VASP calculations at the PBEsol level provide the distance to the site's neighbours, density of states near the Fermi level and change in volume per atom listed here for 7 point defects in crystals that contain aluminium.

```
crystal,crystal structure,defect,mean distance to neighbours (Å),DOS within 0.4 eV of the Fermi level (states/eV per atom),change in volume (%)
SrAl2,cubic Laves,12.5% Ba,3.47,0.503,0.9
Nb3Al,Pm-3n,"Ge-doped, cell of 32 atoms",2.85,1.233,-0.3
TaAl3,I4/mmm,"Sc-doped, cell of 36 atoms",2.84,0.229,1.0
Al2NiRu,P4/mmm,25% Pd,2.73,0.335,0.4
MgAl2Cu,Cmcm,25% Au,2.67,0.276,2.6
Al2Ni,I4/mmm,"Ge-doped, cell of 27 atoms",2.64,0.292,0.6
AlGaAsN,Pm,12.5% S,2.42,0.080,-0.3
```

With 3.47 Å, SrAl2 with 12.5% Ba has the largest distance to the site's neighbours listed, while AlGaAsN with 12.5% S has the smallest at 2.42 Å. Distance to the site's neighbours and density of states near the Fermi level tend to rise together here: a higher density of states near the Fermi level mostly comes with a larger distance to the site's neighbours. Against the tendency, Ge-doped Al2Ni has a higher density of states near the Fermi level than Sc-doped TaAl3 (0.292 states/eV per atom against 0.229 states/eV per atom) and still a distance to the site's neighbours that is smaller, 2.64 Å against 2.84 Å.